Results for crystals of four elements: band gaps

Listed below are the band gaps of 13 crystals of four elements. The numbers come from calculations with HSEsol as the method and VASP 6.6.1 as the code. Lattice and atomic positions were taken from an earlier relaxation carried out with rev-vdW-DF2. The mean atomic mass in the table is not a calculated result but follows directly from the formula.

```
crystal            mean atomic mass (u)  band gap (eV)
TiPbCO (P3m1)                      70.8           0.00
ZnSnSeS (P-6m2)                    73.8           1.39
GePbCO (P3m1)                      77.0           0.00
GeSb2Te2S2 (R3m)                   90.8           0.39
PdPtSe3S (P2_1)                    95.1           1.03
PtMoSnSe6 (R3)                     98.2           0.00
VMoTe3Se (P3m1)                   101.4           0.00
GeBiSbSe4 (R3m)                   102.8           0.33
SrSnI2Br2 (R3m)                   103.3           2.67
NbGe2AsTe5 (P3m1)                 105.7           0.00
LaGe2SbTe5 (P3m1)                 116.0           0.87
PtWTe2Se2 (P2/m)                  132.0           0.00
NbReW2Te8 (Pmm2)                  139.0           0.96
```

Close agreement in mean atomic mass between GeBiSbSe4 and SrSnI2Br2, at 102.8 u and 103.3 u, is not matched in band gap, which comes to 0.33 eV and 2.67 eV respectively. Sorting by mean atomic mass does not put the band gap values into any recognisable order. Splitting the table into the 3 crystals that contain tin and the rest gives mean band gap values of 1.35 eV and 0.36 eV.

It should be kept in mind that some of these crystals exist only on paper, and calculations like these do not show whether they can be made.